### Films with (11-20) faces: calculated mean nearest-neighbour distance, ionisation energy, band gap and surface energy

We used GPAW with PBEsol to calculate the mean nearest-neighbour distance, ionisation energy, band gap and surface energy of 8 films with (11-20) faces, and the table summarizes what came out.

```
crystal            crystal structure    film  mean nearest-neighbour distance (Å)  ionisation energy (eV)  band gap (eV)  surface energy (J/m²)
K4HgP2(11-20)                   R-3m   8.4 Å                                2.821                    2.82            0.4                   0.32
Li2AlCuAs2(11-20)                R3m   8.3 Å                                2.438                    3.91            0.5                   0.55
Tl3AsSe3(11-20)                  R3m   9.8 Å                                2.663                    4.66            1.0                   0.26
GeSn2Te2Se(11-20)               P3m1   4.3 Å                                2.745                    4.67            0.8                   0.27
Al2AsP(11-20)                    R3m  17.7 Å                                2.381                    5.47            0.9                   0.89
CdSe(11-20)                 wurtzite   4.3 Å                                2.555                    5.89            2.1                   0.28
AlInO3(11-20)                    R3m  11.4 Å                                1.903                    6.52            1.7                   1.40
LiAgCl2(11-20)                   R3m   8.0 Å                                2.361                    6.54            2.8                   0.14
```

On the whole, crystals with a higher ionisation energy also tend to have a larger band gap, although the trend is not without exceptions. A counterexample is GeSn2Te2Se(11-20), whose ionisation energy (4.67 eV) is higher than that of Tl3AsSe3(11-20) (4.66 eV) but whose band gap (0.8 eV) is smaller than the value for Tl3AsSe3(11-20) (1.0 eV). LiAgCl2(11-20) stands out with the largest band gap, 2.8 eV, whereas the smallest value, 0.4 eV, is found for K4HgP2(11-20).